Here are 19 nitrogen vacancies, each with its outward shift of the neighbours and defect formation energy as calculated by PBEsol. The calculations were run in Quantum ESPRESSO.

| crystal | crystal structure | defect | mean outward shift of neighbours (Å) | defect formation energy (eV) |
|---|---|---|---|---|
| YAl2N3 | Cmc2_1 | N vacancy (3-fold site), cell of 35 atoms | 0.00 | 4.64 |
| Al3InN4 | P3m1 | N vacancy (site 2 of 4), cell of 31 atoms | 0.05 | 4.52 |
| Si2GeN4 | Pm | N vacancy (site 8 of 8), cell of 27 atoms | −0.06 | 4.48 |
| ZrN | rock salt | N vacancy, cell of 53 atoms | 0.06 | 3.82 |
| Ta2NbN3 | P-6 | N vacancy, cell of 35 atoms | −0.02 | 3.63 |
| Zr6CN5 | P2/m | N vacancy (site 3 of 3), cell of 23 atoms | 0.06 | 3.54 |
| Zr2Hf3N5 | Immm | N vacancy (site 2 of 3), cell of 29 atoms | 0.04 | 3.51 |
| YSc2N3 | P2/m | N vacancy (site 3 of 4), cell of 23 atoms | 0.08 | 3.48 |
| Sc2AlN3 | C2/m | N vacancy (site 2 of 4), cell of 23 atoms | 0.06 | 3.16 |
| LaY3N4 | Cmmm | N vacancy (next to 1 La and 5 Y), cell of 31 atoms | 0.11 | 3.02 |
| SiGe5N8 | R-3m | N vacancy (next to 4 Ge), cell of 27 atoms | −0.03 | 2.79 |
| Ta2Mo2CN3 | P3m1 | N vacancy (site 1 of 3), cell of 31 atoms | 0.02 | 2.78 |
| NbMo3CN3 | P3m1 | N vacancy (site 1 of 3), cell of 31 atoms | 0.02 | 2.39 |
| Sc5InN6 | P2/m | N vacancy (site 1 of 4), cell of 23 atoms | 0.04 | 2.38 |
| YScIn2N4 | P4/mmm | N vacancy (next to 2 In and 4 Y), cell of 31 atoms | 0.00 | 2.26 |
| Ti3InN4 | Pm-3m | N vacancy (next to 6 Ti), cell of 31 atoms | 0.19 | 2.08 |
| ScIn3N4 | Pm-3m | N vacancy (next to 4 In and 2 Sc), cell of 31 atoms | 0.03 | 1.93 |
| ZrMoN2 | P-6m2 | N vacancy (next to 3 Mo and 2 Zr), cell of 31 atoms | 0.08 | 1.84 |
| InN | zinc blende | N vacancy, cell of 31 atoms | −0.05 | 1.44 |

The largest outward shift of the neighbours belongs to the N vacancy in Ti3InN4 (0.19 Å), while the N vacancy in Si2GeN4 has the smallest (−0.06 Å). The defect formation energy does not appear to follow the outward shift of the neighbours in any clear way for this set of crystals. The defects are neutral, and the energies listed assume that atoms are exchanged with the pure elements.